For 8 crystals of space group R-3m, the Fermi velocity and density of states near the Fermi level were calculated with PBEsol using GPAW 26.7.0, and the results are collected in the following table. Unlike the other columns, the mean atomic mass does not come from the calculations. It is fixed by the formula of each crystal.

```
crystal	mean Fermi velocity (×10⁵ m/s)	mean atomic mass (u)	DOS within 0.2 eV of the Fermi level (states/eV per atom)
HfNb	4.919	135.70	1.42
Fe2AsBr	1.793	66.63	1.36
Bi2SbCl	6.976	143.79	0.63
Al2SbCl	5.007	52.79	0.56
In2SbCl	5.126	96.71	0.49
CaGa2	6.935	59.84	0.49
Ga2SbCl	5.589	74.16	0.46
Y2BiSb	7.299	127.14	0.16
```

The density of states near the Fermi level and the Fermi velocity broadly move in opposite directions. Where the density of states near the Fermi level is higher, the Fermi velocity is usually lower. A counterexample is provided by Bi2SbCl, whose density of states near the Fermi level of 0.63 states/eV per atom is higher than the 0.49 states/eV per atom of In2SbCl, while its Fermi velocity of 6.976 ×10⁵ m/s is higher than that of In2SbCl, which is 5.126 ×10⁵ m/s.

No steady rise or fall of the Fermi velocity is seen in Al2SbCl 5.007 ×10⁵ m/s, Ga2SbCl 5.589 ×10⁵ m/s, In2SbCl 5.126 ×10⁵ m/s, a series whose members differ only in one element taken from successive rows of the same group. At 7.299 ×10⁵ m/s, the Fermi velocity of Y2BiSb is highest among these crystals, and at 1.793 ×10⁵ m/s, that of Fe2AsBr is lowest.